We calculate the minimum direct gaps of 16 crystals of three elements with BLYP in VASP and collect the values in the table below. We take the crystal structures from an earlier relaxation with PBE. We obtain the mean atomic mass from the formula, not from the calculations.

| crystal | structure | minimum direct gap (eV) | mean atomic mass (u) |
|---|---|---|---|
| Si3Ge3N8 | P-6 | 3.08 | 29.6 |
| YAl2N3 | P-3m1 | 1.61 | 30.8 |
| Na3ScCl6 | P2_1/c | 3.96 | 32.7 |
| Na3Li3Sb2 | P3m1 | 1.10 | 41.7 |
| LaAlO3 | I4/mcm | 3.89 | 42.8 |
| In2Ge2O7 | C2/m | 1.81 | 44.3 |
| Zr3HfO8 | Immm | 3.66 | 48.3 |
| Cs3TiF7 | P4/mbm | 3.05 | 52.7 |
| Ag3BO3 | R-3c | 1.04 | 54.6 |
| Rb2PdCl4 | P4/mmm | 1.58 | 59.9 |
| GaInS2 | I222 | 0.37 | 62.2 |
| CaMnSe2 | I4_1/amd | 1.10 | 63.2 |
| K5AuSb2 | R-3m | 1.07 | 79.5 |
| CaCd2As2 | P-3m1 | 0.24 | 82.9 |
| GaInSe2 | I222 | 0.20 | 85.6 |
| BiSeCl | Pnma | 1.62 | 107.8 |

- GaInSe2 shows the smallest minimum direct gap, 0.20 eV, and Na3ScCl6 the largest, 3.96 eV.
- The table shows a tendency for the mean atomic mass to decrease as the minimum direct gap increases.
- BiSeCl and Ag3BO3 go against this tendency: BiSeCl has the larger minimum direct gap (1.62 eV against 1.04 eV), yet its mean atomic mass is higher (107.8 u against 54.6 u).
- Likewise, Zr3HfO8 shows a larger minimum direct gap than YAl2N3 (3.66 eV versus 1.61 eV) and still has a mean atomic mass (48.3 u) that is higher than that of YAl2N3 (30.8 u).
- YAl2N3 and BiSeCl have nearly the same minimum direct gap (1.61 eV and 1.62 eV) but clearly different mean atomic masses (30.8 u and 107.8 u).
- The mean minimum direct gap is 0.79 eV for the 3 crystals that contain indium and 2.08 eV for all others.